# Values of defect formation energy, maximum shift of a host atom, density of states near the Fermi level and outward shift of the neighbours in point defects in crystals that contain carbon

What follows is a table of defect formation energy, maximum shift of a host atom, density of states near the Fermi level and outward shift of the neighbours for 6 point defects in crystals that contain carbon, computed with PBEsol in the unnamed code.

| crystal | crystal structure | defect | defect formation energy (eV) | max. shift of a host atom (Å) | DOS within 0.4 eV of the Fermi level (states/eV per atom) | mean outward shift of neighbours (Å) |
|---|---|---|---|---|---|---|
| Y2CS | R-3m | Y vacancy, cell of 27 atoms | 7.2 | 0.230 | 0.565 | 0.135 |
| Hf6Al2CN | C2/m | Al-on-Hf antisite (next to 1 C and 1 N), cell of 30 atoms | 1.6 | 0.126 | 0.534 | 0.016 |
| Hf2Ti3CN4 | R-3m | Hf-on-Ti antisite (site 1 of 2), cell of 40 atoms | 0.0 | 0.055 | 0.341 | 0.042 |
| Zr8C3N5 | Cm | N vacancy (site 5 of 5), cell of 31 atoms | 3.3 | 0.105 | 0.269 | 0.073 |
| Hf3Al4C6 | R-3m | Hf vacancy (site 2 of 2), cell of 51 atoms | 9.8 | 0.090 | 0.256 | 0.090 |
| Zr3HfC4 | Pm-3m | Zr-on-Hf antisite, cell of 32 atoms | 0.1 | 0.013 | 0.154 | 0.013 |

- The Y vacancy in Y2CS has the largest outward shift of the neighbours in the table, at 0.135 Å. The smallest outward shift of the neighbours belongs to the Zr-on-Hf antisite in Zr3HfC4, at 0.013 Å.
- On the whole, the defect formation energy goes up with the outward shift of the neighbours: where the outward shift of the neighbours is larger, the defect formation energy is mostly higher too.
- The tendency does not hold for the Y vacancy in Y2CS and the Hf vacancy in Hf3Al4C6. Although the Y vacancy in Y2CS has a larger outward shift of the neighbours (0.135 Å against 0.090 Å), its defect formation energy (7.2 eV) is lower than that of the Hf vacancy in Hf3Al4C6 (9.8 eV).

The defect energies are for neutral defects, with atoms exchanged against the pure elements.